### Calculated maximum atomic spin moment and density of states near the Fermi level of point defects in crystals that contain phosphorus

Below you will find 15 point defects in crystals that contain phosphorus. Their maximum atomic spin moment and density of states near the Fermi level were computed with PBE in the unnamed code.

```json
[
  {"crystal": "TaNb2P3", "crystal structure": "P-6m2", "defect": "Mn-doped, cell of 24 atoms", "max. spin moment of an atom (μB)": 1.8, "DOS within 0.4 eV of the Fermi level (states/eV per atom)": 0.3},
  {"crystal": "GdPd2P2", "crystal structure": "I4/mmm", "defect": "Li-doped, cell of 25 atoms", "max. spin moment of an atom (μB)": 6.9, "DOS within 0.4 eV of the Fermi level (states/eV per atom)": 0.5},
  {"crystal": "Zr2Co6Cu6P7", "crystal structure": "Pm", "defect": "7.14% C", "max. spin moment of an atom (μB)": 0.5, "DOS within 0.4 eV of the Fermi level (states/eV per atom)": 0.5},
  {"crystal": "NbCrW2P2", "crystal structure": "P4mm", "defect": "Cr-on-P antisite (next to 1 Nb, 8 P and 5 W), cell of 24 atoms", "max. spin moment of an atom (μB)": 2.1, "DOS within 0.4 eV of the Fermi level (states/eV per atom)": 0.6},
  {"crystal": "MnNiP", "crystal structure": "P-62m", "defect": "S-doped, cell of 27 atoms", "max. spin moment of an atom (μB)": 2.4, "DOS within 0.4 eV of the Fermi level (states/eV per atom)": 0.7},
  {"crystal": "Mn3Ni3AsP2", "crystal structure": "P-6", "defect": "Al-doped, cell of 27 atoms", "max. spin moment of an atom (μB)": 2.5, "DOS within 0.4 eV of the Fermi level (states/eV per atom)": 0.7},
  {"crystal": "TiMnP2", "crystal structure": "P-3m1", "defect": "12.5% Se", "max. spin moment of an atom (μB)": 2.4, "DOS within 0.4 eV of the Fermi level (states/eV per atom)": 0.7},
  {"crystal": "CoWP", "crystal structure": "Pnma", "defect": "25% V", "max. spin moment of an atom (μB)": 0.4, "DOS within 0.4 eV of the Fermi level (states/eV per atom)": 0.7},
  {"crystal": "NbCrP", "crystal structure": "Pnma", "defect": "Mn-doped, cell of 24 atoms", "max. spin moment of an atom (μB)": 1.8, "DOS within 0.4 eV of the Fermi level (states/eV per atom)": 0.7},
  {"crystal": "FeCo2MoP2", "crystal structure": "P-62m", "defect": "N interstitial, cell of 37 atoms", "max. spin moment of an atom (μB)": 1.8, "DOS within 0.4 eV of the Fermi level (states/eV per atom)": 0.8},
  {"crystal": "FeMoSbP", "crystal structure": "Pm", "defect": "12.5% W", "max. spin moment of an atom (μB)": 1.1, "DOS within 0.4 eV of the Fermi level (states/eV per atom)": 0.8},
  {"crystal": "Mn2P", "crystal structure": "P-62m", "defect": "11.1% B", "max. spin moment of an atom (μB)": 2.5, "DOS within 0.4 eV of the Fermi level (states/eV per atom)": 0.8},
  {"crystal": "Mn3P2", "crystal structure": "C2/m", "defect": "P vacancy (7-fold site), cell of 29 atoms", "max. spin moment of an atom (μB)": 3.0, "DOS within 0.4 eV of the Fermi level (states/eV per atom)": 0.9},
  {"crystal": "Fe3P", "crystal structure": "I-4", "defect": "25% S", "max. spin moment of an atom (μB)": 2.3, "DOS within 0.4 eV of the Fermi level (states/eV per atom)": 0.9},
  {"crystal": "Fe4AsP", "crystal structure": "P4mm", "defect": "12.5% Zn", "max. spin moment of an atom (μB)": 2.4, "DOS within 0.4 eV of the Fermi level (states/eV per atom)": 1.0}
]
```

In this table there is no clear relation between maximum atomic spin moment and density of states near the Fermi level.